## Minimum optical phonon frequency and mean nearest-neighbour distance of elemental crystals

The table below lists the minimum optical phonon frequency and mean nearest-neighbour distance of 13 elemental crystals, which we calculate with WC in SIESTA 5.4.2.

| crystal | structure | min. optical phonon at Γ (cm⁻¹) | mean nearest-neighbour distance (Å) |
|---|---|---|---|
| Ti | hcp | 119 | 2.844 |
| La | P6_3/mmc | 38 | 3.642 |
| Ni | hcp | 165 | 2.452 |
| Sc | hcp | 134 | 3.170 |
| Rh | hcp | 145 | 2.675 |
| Si | P6_3/mmc | 91 | 2.361 |
| Lu | hcp | 75 | 3.323 |
| Co | hcp | 163 | 2.446 |
| Al | P6_3/mmc | 84 | 2.833 |
| Zr | hcp | 65 | 3.157 |
| In | P6_3/mmc | 15 | 3.317 |
| Sn | I4_1/amd | 48 | 3.042 |
| Li | hcp | 138 | 3.058 |

- Crystals with a larger mean nearest-neighbour distance mostly have a lower minimum optical phonon frequency.
- One departure is seen for Sc, whose mean nearest-neighbour distance of 3.170 Å is larger than the 2.833 Å of Al, while its minimum optical phonon frequency of 134 cm⁻¹ is higher than the 84 cm⁻¹ of Al.
- A nearly equal mean nearest-neighbour distance (3.170 Å for Sc, 3.157 Å for Zr) does not bring a similar minimum optical phonon frequency here, since the values are 134 cm⁻¹ and 65 cm⁻¹.
- Of all crystals in the table, La has the largest mean nearest-neighbour distance (3.642 Å) and Si the smallest (2.361 Å).